Elastic constant C44, maximum zone-centre phonon frequency without LO shift and bulk modulus of crystals that contain scandium

The table holds the elastic constant C44, maximum zone-centre phonon frequency without LO shift and bulk modulus of 15 crystals that contain scandium. All values are my own calculations with MACE-MPA-0, run in MACE. Calculations like these do not show whether all of these crystals can be made, and some of them exist only on paper.

```
crystal             structure  C44 (GPa)  max. phonon at Γ, no LO shift (cm⁻¹)  bulk modulus (GPa)
GdScIn               P6_3/mmc      25.91                                 174.0                  56
ScAl5Ag6O12             P-31m      30.11                                 667.4                 151
ScSiO                    R-3m      57.82                                 357.9                  69
ScAl3Cu2O8               R-3m      55.58                                 647.7                 163
ScAgO3       cubic perovskite      12.59                                 751.9                 140
Y3ScO                   Pm-3m      61.28                                 298.6                  68
Sc2GaInO6               P-6m2      79.80                                 672.8                 162
LuScAs2O8               I-4m2      70.37                                 867.0                 142
CaMg4Sc                 P-6m2      15.71                                 295.3                  36
ScRuBi2O6                  R3      50.55                                 573.5                  96
RbScZnN2                P-4m2       6.14                                 428.2                  49
Y2ScGaN4                 R-3m      82.52                                 575.4                 175
NaScPBr                   R3m      13.70                                 287.7                  36
ScGa3              Cu3Au type      47.35                                 240.3                  84
ScTiO3                    R3c      73.37                                 516.3                 184
```

LuScAs2O8 has the highest maximum zone-centre phonon frequency without LO shift in the table, 867.0 cm⁻¹, and GdScIn the lowest, 174.0 cm⁻¹. On the whole, the maximum zone-centre phonon frequency without LO shift is higher where the bulk modulus is higher. Compare ScTiO3 with ScAgO3: the first has the higher bulk modulus (184 GPa against 140 GPa) and still the lower maximum zone-centre phonon frequency without LO shift (516.3 cm⁻¹ against 751.9 cm⁻¹). I get a mean maximum zone-centre phonon frequency without LO shift of 594.8 cm⁻¹ for the 9 crystals that contain oxygen and 333.5 cm⁻¹ for the remaining ones.